**Formation energy, net spin moment per atom and lattice parameter c in crystals of space group P6_3mc that contain gallium**

With PBE+U in VASP 6.6.1, we calculate the formation energy, net spin moment per atom and lattice parameter c of 7 crystals of space group P6_3mc that contain gallium and list them below. Unlike the other columns, the mean atomic mass is not a calculated result but follows from the formula.

\begin{tabular}{lrrrr}
\hline
crystal & formation energy (eV/atom) & net moment per atom (μB) & mean atomic mass (u) & c (Å) \\
\hline
Gd8Ga3Co & -0.330 & 4.831 & 127.2 & 7.087 \\
Na3Eu3GaAs4 & -0.826 & 0.636 & 81.3 & 7.498 \\
Eu8Ga3Co & -0.154 & 4.888 & 123.6 & 7.489 \\
Li4Eu4GaSn3 & -0.449 & 2.480 & 88.5 & 7.812 \\
LiEuGa & -0.246 & 1.251 & 76.2 & 7.481 \\
Gd3Ga4Cu8 & -0.334 & 1.498 & 83.9 & 7.391 \\
Na3Gd3GaAs4 & -0.731 & 2.058 & 82.7 & 7.000 \\
\hline
\end{tabular}

The lattice parameter c is largest for Li4Eu4GaSn3 and smallest for Na3Gd3GaAs4: 7.812 Å against 7.000 Å. Here the net spin moment per atom gives no clear guide to the lattice parameter c.